Computed maximum gap near the Fermi level, distance to the site's neighbours and change in volume per atom, point defects in crystals that contain gallium

For each of 9 point defects in crystals that contain gallium, the file records the maximum gap near the Fermi level, distance to the site's neighbours and change in volume per atom as calculated with PBE using VASP.

```
crystal     crystal structure                      defect  max. gap near the Fermi level (eV)  mean distance to neighbours (Å)  change in volume (%)
Al2Ga2SiO8               C2/m  Sn-doped, cell of 26 atoms                                1.92                           2.0444                   3.6
Ga4GeO8                  C2/m  Zn-doped, cell of 26 atoms                                1.93                           2.0941                   1.3
ScGaN2                   R-3m  Sn-doped, cell of 28 atoms                                1.64                           2.2070                   2.0
AlGa2P3                  C222  Si-doped, cell of 24 atoms                                1.29                           2.2981                  -0.9
Ti2GaCuO6                  R3  Hg-doped, cell of 40 atoms                                1.15                           2.3352                   3.5
GaInP2                    R3m                    14.3% Zn                                0.70                           2.4237                  -0.5
AlGaIn2P4                 R3m  Cd-doped, cell of 32 atoms                                0.68                           2.5572                   1.2
Al2GaSb3                 P3m1                    5.56% Zn                                0.34                           2.6537                  -0.3
AlGaInP3                 Imm2  Sn-doped, cell of 30 atoms                                0.66                           2.6892                   2.5
```

Zn-doped Ga4GeO8 has the largest maximum gap near the Fermi level of all entries, at 1.93 eV. At the other end is Al2GaSb3 with 5.56% Zn, with 0.34 eV. Crystals with a larger maximum gap near the Fermi level generally have a smaller distance to the site's neighbours, although the pattern is not without exceptions. Zn-doped Ga4GeO8 and Sn-doped Al2Ga2SiO8 go against this tendency. The maximum gap near the Fermi level of Zn-doped Ga4GeO8 is larger (1.93 eV compared with 1.92 eV), but its distance to the site's neighbours, at 2.0941 Å, is larger than the 2.0444 Å of Sn-doped Al2Ga2SiO8. Taking only the 3 crystals that contain oxygen, the mean maximum gap near the Fermi level comes to 1.67 eV. The other crystals give a mean of 0.89 eV.